## Computed volume per atom and band gap for crystals that contain cadmium

For 11 crystals that contain cadmium, the volume per atom and band gap were calculated with PBEsol in VASP and are given in the table. The mean atomic mass is given by the composition and needs no calculation.

```
crystal         structure  volume per atom (Å³)  mean atomic mass (u)  band gap (eV)
Cd2Si        antifluorite                 21.50                  84.3          0.000
CdAu2PbTeS3            Cm                 26.48                 117.2          0.000
CdGeAs2             P-4m2                 25.23                  83.7          0.000
ScTaCd2As2           F222                 18.52                 100.1          0.000
ZnCd3O4              Cmmm                 12.28                  58.3          0.000
CdCu3O4              P3m1                 12.21                  45.9          0.000
CdCu2SiSe4         Pmn2_1                 22.00                  72.9          0.387
Cd6Se5S              P3m1                 27.65                  91.8          0.549
ZnCd2Se3            I-4m2                 26.18                  87.9          0.616
MgSc4CdSe8          F-43m                 24.70                  67.7          0.625
Zn2CdGeO4              Pm                 12.85                  47.5          1.604
```

As a tendency, the mean atomic mass increases with the volume per atom. CdGeAs2 has a larger volume per atom than ScTaCd2As2, 25.23 Å³ against 18.52 Å³. Its mean atomic mass is nevertheless lower, 83.7 u against 100.1 u. Crystals that contain oxygen, 3 in number, have a mean volume per atom of 12.45 Å³, while the rest average 24.03 Å³.